With PBEsol in VASP 6.6.1, we calculate the refractive index, birefringence and formation energy of 12 crystals that contain oxygen and list them below.

```
crystal	structure	long-wavelength refractive index	birefringence, extraordinary less ordinary index	formation energy (eV/atom)
LaOF	half-Heusler	1.954	0.00	-3.88
La2AlInO6	R-3	2.191	-0.09	-2.99
Mg2HfTiO6	P4mm	2.005	-0.03	-2.90
Sr3CaO4	Pm-3m	1.973	0.00	-2.86
MgTi2PbO6	I4mm	2.325	-0.05	-2.63
Sr2SnO4	I4/mmm	1.993	0.02	-2.50
Sr2ZrPdO6	Fm-3m	2.514	0.00	-2.49
Mg2GeO4	spinel	1.839	0.00	-2.45
LiNb2HO6	R3	2.506	-0.10	-2.30
BeMoO4	F-43m	1.612	0.00	-2.29
AlSbO3	R3m	2.317	-0.15	-2.19
LaZn2SbO6	R-3	2.027	-0.04	-2.05
```

In this table, the birefringence and the formation energy show no clear relation.